# The mean nearest-neighbour distance, density and net spin moment per atom of crystals that contain niobium

The mean nearest-neighbour distance, density and net spin moment per atom of 9 crystals that contain niobium are shown below. They were computed with GPAW at the PBE level.

```
crystal            mean nearest-neighbour distance (Å)  density (g/cm³)  net moment per atom (μB)
NbFe6Ge6 (P6/mmm)                               2.5261            8.082                       0.9
NbMnAs2 (P-3m1)                                 2.5301            7.323                       0.7
NbMnP2 (P-3m1)                                  2.3986            6.016                       0.5
TaNb2Co8Mo (P3m1)                               2.4802           10.242                       0.5
NbFe (CsCl type)                                2.6591            8.533                       0.5
NbMoO4 (I-4m2)                                  2.0267            5.333                       0.5
NbCo6Mo (P4/mmm)                                2.5309            9.548                       0.1
TaNbVMoS8 (Pmmm)                                2.3938            4.829                       0.1
NbVMo2O10 (P4mm)                                1.7503            4.002                       0.0
```

Most crystals with a higher density also show a larger mean nearest-neighbour distance. Compare TaNb2Co8Mo and NbMnAs2. The density is 10.242 g/cm³ for TaNb2Co8Mo and 7.323 g/cm³ for NbMnAs2. The mean nearest-neighbour distance is 2.4802 Å for TaNb2Co8Mo and 2.5301 Å for NbMnAs2. So TaNb2Co8Mo has the higher density but the smaller mean nearest-neighbour distance.